Volume per atom, formation energy and density of states near the Fermi level of crystals that contain lanthanum

The table below lists the volume per atom, formation energy and density of states near the Fermi level of 11 crystals that contain lanthanum, all calculated with PBEsol in VASP.

```
crystal     structure  volume per atom (Å³)  formation energy (eV/atom)  DOS within 0.2 eV of the Fermi level (states/eV per atom)
BaLi4La         F-43m                  28.6                      0.1180                                                       1.13
LaGe2Sn2        P-3m1                  25.9                     -0.3369                                                       0.57
LaNi3B2        P6/mmm                  11.5                     -0.3670                                                       0.72
LaGaPb       P6_3/mmc                  26.7                     -0.4866                                                       0.32
La2Al6AgAu       P4mm                  20.5                     -0.5612                                                       0.25
LaSmPt2Rh2       Imm2                  18.4                     -0.8559                                                       2.08
LaNiBN         P4/nmm                  12.6                     -1.0480                                                       0.41
La2TiFeSe6      Fm-3m                  22.3                     -1.1079                                                       0.60
LaLuBiAs          R3m                  28.4                     -1.1710                                                       0.19
LiLaRu2O6      P4/mmm                  11.7                     -1.7462                                                       0.68
LaSmCl6           P-6                  24.9                     -2.3176                                                       1.08
```

Of the crystals in the table, BaLi4La had the highest formation energy, at 0.1180 eV/atom, and LaSmCl6 the lowest formation energy, at -2.3176 eV/atom. The values did not reveal any clear link between the formation energy and the volume per atom.